**The maximum zone-centre phonon frequency without LO shift, volume per atom and minimum optical phonon frequency of crystals of space group R3m that contain antimony**

For 11 crystals of space group R3m that contain antimony, the following table gives the maximum zone-centre phonon frequency without LO shift, volume per atom and minimum optical phonon frequency. All values were calculated with r2SCAN, using the unnamed plane-wave code.

| crystal | max. phonon at Γ, no LO shift (cm⁻¹) | volume per atom (Å³) | min. optical phonon at Γ (cm⁻¹) |
|---|---|---|---|
| B5SbAsP3 | 793.94 | 13.3 | 97.8 |
| Ga5SbAs3P | 355.68 | 23.4 | 41.0 |
| Al7Sb2As2P3 | 458.56 | 23.6 | 39.6 |
| Ga7Sb2As4P | 354.14 | 24.1 | 32.1 |
| Al5Sb4As | 358.78 | 28.1 | 40.9 |
| Al2Ga3Sb5 | 328.70 | 29.1 | 34.7 |
| In7Sb2As4P | 306.02 | 30.0 | 22.9 |
| AlGa3InSb5 | 321.65 | 30.2 | 30.8 |
| In7Sb3As4 | 215.37 | 31.3 | 22.3 |
| InAlSb2 | 310.13 | 32.2 | 42.7 |
| GaIn3Sb4 | 206.82 | 33.6 | 30.1 |

On the whole, the volume per atom is smaller where the maximum zone-centre phonon frequency without LO shift is higher, though the tendency is not without exceptions. Compare Al7Sb2As2P3 with Ga5SbAs3P. The maximum zone-centre phonon frequency without LO shift of Al7Sb2As2P3 is 458.56 cm⁻¹, that of Ga5SbAs3P 355.68 cm⁻¹, and yet the volume per atom of Al7Sb2As2P3 (23.6 Å³) is larger than that of Ga5SbAs3P (23.4 Å³).